Substitution energy, distance to the site's neighbours and change in volume per atom across zirconium-doped crystals

The following table covers 10 zirconium-doped crystals and gives their substitution energy, distance to the site's neighbours and change in volume per atom as calculated with MACE-MPA-0 in MACE 0.3.16.

```
crystal,crystal structure,defect,substitution energy (eV),mean distance to neighbours (Å),change in volume (%)
LaBi2,Cmce,"Zr-doped, cell of 24 atoms",2.0,3.3296,-2.06
Y6ScInN8,C2/m,"Zr-doped, cell of 32 atoms",-0.5,2.3327,-1.49
ThOs2B2,Fddd,"Zr-doped, cell of 30 atoms",1.3,2.9758,-1.34
ScAg,CsCl type,"Zr-doped, cell of 32 atoms",0.7,2.9999,0.03
HfRh3,Cu3Au type,"Zr-doped, cell of 32 atoms",0.3,2.8074,0.20
Hf2CN,P-3m1,"Zr-doped, cell of 36 atoms",0.2,2.3248,0.24
TaNbCN,R3m,"Zr-doped, cell of 28 atoms",-1.4,2.2885,0.80
KNbO3,Amm2,"Zr-doped, cell of 40 atoms",-0.5,2.1382,1.15
Ti3PtSi4,Pm,"Zr-doped, cell of 32 atoms",-0.1,2.6969,1.67
AlGa2N3,Immm,"Zr-doped, cell of 30 atoms",-2.2,2.1957,3.14
```

At 2.0 eV, the substitution energy of Zr-doped LaBi2 is the highest in the set. Zr-doped AlGa2N3 has the lowest, −2.2 eV. Crystals with a larger distance to the site's neighbours mostly have a higher substitution energy as well. The trend fails for Zr-doped TaNbCN against Zr-doped KNbO3: Zr-doped TaNbCN leads in distance to the site's neighbours (2.2885 Å against 2.1382 Å), but its substitution energy is lower (−1.4 eV against −0.5 eV). The 4 crystals that contain nitrogen have a mean substitution energy of −1.0 eV, the others 0.6 eV. Each defect is neutral, and its energy counts atoms as exchanged with the pure elements.